Crystals that contain zinc: calculated formation energy and mean nearest-neighbour distance

Calculations with PET-OMat-S in UPET supply the formation energy and mean nearest-neighbour distance of 11 crystals that contain zinc, and the table collects the results.

\begin{tabular}{lrrr}
\hline
crystal & structure & formation energy (eV/atom) & mean nearest-neighbour distance (Å) \\
\hline
MgZnCd2Te2S2 & P1 & -0.698 & 2.5249 \\
Mg5Zn & P-62m & -0.010 & 3.0458 \\
Zn2Si2C3 & R3m & 0.422 & 1.9245 \\
MgZnTe2 & P3m1 & -0.660 & 2.7165 \\
MgZn2CdS4 & Cm & -0.909 & 2.4011 \\
Zn2HgTe3 & I2\_12\_12\_1 & -0.241 & 2.7479 \\
Zn2Fe3RuGe2 & I4mm & 0.043 & 2.4911 \\
MgZn2CdSe4 & Cm & -0.809 & 2.5264 \\
Zn2Hg2SeS3 & P3m1 & -0.429 & 2.4448 \\
Zn4SeS3 & Pm & -0.783 & 2.3720 \\
ZnCu2GeSe4 & I-42m & -0.361 & 2.4310 \\
\hline
\end{tabular}

- No clear trend emerges when the mean nearest-neighbour distance is set against the formation energy for the crystals listed here.
- The two ends of the table in formation energy are Zn2Si2C3, with 0.422 eV/atom, and MgZn2CdS4, with -0.909 eV/atom, the former having the highest formation energy and the latter the lowest formation energy.
- If we separate out the 3 crystals that contain cadmium, their mean formation energy is -0.805 eV/atom, while the others average -0.252 eV/atom.

These calculations cannot tell us whether each of the crystals can be made, and some of them have so far existed only on paper.